### Data set: ionisation energy, minimum direct gap and surface energy of films with (110) faces

This data set lists the ionisation energy, minimum direct gap and surface energy of 9 films with (110) faces, all calculated with PBEsol in GPAW.

| crystal | crystal structure | film | ionisation energy (eV) | minimum direct gap (eV) | surface energy (J/m²) |
|---|---|---|---|---|---|
| NaBr(110) | rock salt | 16.7 Å | 5.97 | 3.65 | 0.292 |
| SrCaPBr(110) | P4/mmm | 9.2 Å | 3.33 | 0.55 | 0.334 |
| PbTe(110) | rock salt | 13.7 Å | 4.73 | 0.74 | 0.349 |
| RbInS2(110) | I-42d | 7.8 Å | 4.83 | 2.06 | 0.360 |
| ZnSe(110) | zinc blende | 6.0 Å | 5.67 | 1.96 | 0.452 |
| LaSO(110) | Cmce | 8.0 Å | 3.65 | 2.03 | 0.970 |
| Y2ScInN4(110) | P4mm | 4.7 Å | 3.40 | 0.88 | 1.010 |
| TiO2(110) | I4_1/amd | 10.7 Å | 6.90 | 2.43 | 1.213 |
| BAs(110) | zinc blende | 6.8 Å | 5.26 | 1.56 | 1.683 |

The minimum direct gap ranges from 0.55 eV for SrCaPBr(110) up to 3.65 eV for NaBr(110). The ionisation energies and minimum direct gaps in the table broadly rise together, so that a crystal with a higher ionisation energy usually also has a larger minimum direct gap. Set against RbInS2(110), ZnSe(110) breaks the pattern: with 5.67 eV its ionisation energy is higher than the 4.83 eV of RbInS2(110), but with 1.96 eV its minimum direct gap is smaller than the 2.06 eV of RbInS2(110).